In this round I calculated work function and surface energy for 9 films that contain silicon using VASP with PBEsol, and I list the values here.

| crystal | crystal structure | film | work function (eV) | surface energy (J/m²) |
|---|---|---|---|---|
| LaNiSi2(001) | Cmcm | 4.1 Å | 3.71 | 1.55 |
| NiPdSi(010) | Amm2 | 5.6 Å | 4.87 | 1.76 |
| TiSi2(100) | Fddd | 4.8 Å | 3.95 | 2.23 |
| NbWMoSi6(100) | Fmm2 | 4.6 Å | 4.27 | 2.31 |
| Si7C(11-20) | R3m | 7.3 Å | 4.98 | 1.13 |
| TiSi(010) | Cmmm | 8.2 Å | 3.66 | 1.41 |
| Ni2RuSi6(001) | Immm | 17.4 Å | 5.08 | 1.86 |
| Si2C3(001) | C2/m | 12.7 Å | 5.31 | 1.17 |
| Si5Pb(110) | C2/m | 7.8 Å | 4.79 | 0.97 |

The surface energy ranges from 0.97 J/m² for Si5Pb(110) to 2.31 J/m² for NbWMoSi6(100). I looked for a trend between work function and surface energy but found none that is clear in these data.